Computed band gap, mean nearest-neighbour distance and net spin moment per atom in crystals that contain strontium

Calculations with PBEsol in Quantum ESPRESSO give the band gap, mean nearest-neighbour distance and net spin moment per atom of the 6 crystals that contain strontium listed here.

```
crystal             band gap (eV)  mean nearest-neighbour distance (Å)  net moment per atom (μB)
SrFe2S2O (Pmmn)               0.0                                 2.12                     1.275
SrMn2P2 (P-3m1)               0.0                                 2.38                     0.715
SrTiFe2O6 (R32)               0.0                                 1.91                     0.623
Sr3Mn2O8 (R-3m)               0.9                                 1.86                     0.308
Sr2HfRuO6 (I4/m)              0.0                                 2.11                     0.200
Sr2IrS2O2 (I4/mmm)            0.0                                 2.34                     0.125
```

There is a tendency for the band gap to be smaller where the mean nearest-neighbour distance is larger. Among these crystals, the mean nearest-neighbour distance is largest for SrMn2P2 and smallest for Sr3Mn2O8, at 2.38 Å and 1.86 Å respectively.